For 6 point defects in crystals that contain boron, the maximum shift of a host atom and maximum gap near the Fermi level were calculated with r2SCAN, using VASP. The results are gathered in the table below.

```
crystal,crystal structure,defect,max. shift of a host atom (Å),max. gap near the Fermi level (eV)
Al3BAs2P2,P3m1,"As vacancy (next to 1 Al and 3 B), cell of 31 atoms",1.1,0.52
SiB3,Imma,"B interstitial, cell of 33 atoms",1.2,0.85
B6P,R-3m,"P-on-B antisite (next to 5 B and 1 P), cell of 28 atoms",0.4,1.68
B,R-3m,"Li interstitial, cell of 49 atoms",0.1,1.35
BP,zinc blende,"P-on-B antisite, cell of 54 atoms",0.2,1.09
B2AsP,P-4m2,"P interstitial, cell of 33 atoms",1.0,0.53
```

The maximum gap near the Fermi level and the maximum shift of a host atom tend to move in opposite directions: where the maximum gap near the Fermi level is larger, the maximum shift of a host atom is mostly smaller. We should not read too much into this tendency. For the B interstitial in SiB3 the maximum gap near the Fermi level is 0.85 eV and for the As vacancy in Al3BAs2P2 it is 0.52 eV, so the B interstitial in SiB3 has the larger maximum gap near the Fermi level. Its maximum shift of a host atom, however, is larger, at 1.2 Å against 1.1 Å. The maximum shift of a host atom ranges from 0.1 Å for the Li interstitial in B to 1.2 Å for the B interstitial in SiB3.